**Crystals that contain oxygen: calculated maximum atomic spin moment, degree of spin polarisation near the Fermi level and density of states near the Fermi level**

We calculated the maximum atomic spin moment, degree of spin polarisation near the Fermi level and density of states near the Fermi level of 13 crystals that contain oxygen with r2SCAN in GPAW 26.7.0, and the table collects the results. The structures used here had first been relaxed with PBEsol.

| crystal | max. spin moment of an atom (μB) | degree of spin polarisation (%) | DOS within 0.2 eV of the Fermi level (states/eV per atom) |
|---|---|---|---|
| Ba2SrRuO6 (R-3) | 1.4 | 100.0 | 0.5 |
| NiO (zinc blende) | 1.6 | 100.0 | 0.7 |
| Ba2TaRuO6 (Fm-3m) | 0.8 | 99.8 | 0.3 |
| FeRuBi2O6 (R3) | 3.9 | 99.8 | 0.4 |
| CoO (rock salt) | 2.6 | 98.5 | 1.7 |
| Ce2O3 (P-3m1) | 0.8 | 97.2 | 1.9 |
| TiTaO4 (Cmmm) | 0.5 | 71.4 | 0.4 |
| BaYMnCuO5 (P4mm) | 3.5 | 69.8 | 0.2 |
| SrFeO2 (P4/mmm) | 3.2 | 63.0 | 0.3 |
| BiFeO3 (R3c) | 4.0 | 29.1 | 0.3 |
| NbFeSn2O6 (P4/mmm) | 4.0 | 27.9 | 0.1 |
| BaYFeCuO5 (P4mm) | 3.9 | 19.8 | 0.1 |
| BaLaFe2O6 (Fm-3m) | 3.5 | 17.8 | 0.2 |

Averaged over the 6 crystals that contain iron, the density of states near the Fermi level is 0.2 states/eV per atom. For the remaining crystals the mean is 0.8 states/eV per atom. A higher density of states near the Fermi level tends to go with a higher degree of spin polarisation near the Fermi level in this table. Ce2O3 and Ba2SrRuO6 go against this tendency: Ce2O3 has the higher density of states near the Fermi level (1.9 states/eV per atom against 0.5 states/eV per atom), yet its degree of spin polarisation near the Fermi level, 97.2 %, is lower than that of Ba2SrRuO6, 100.0 %.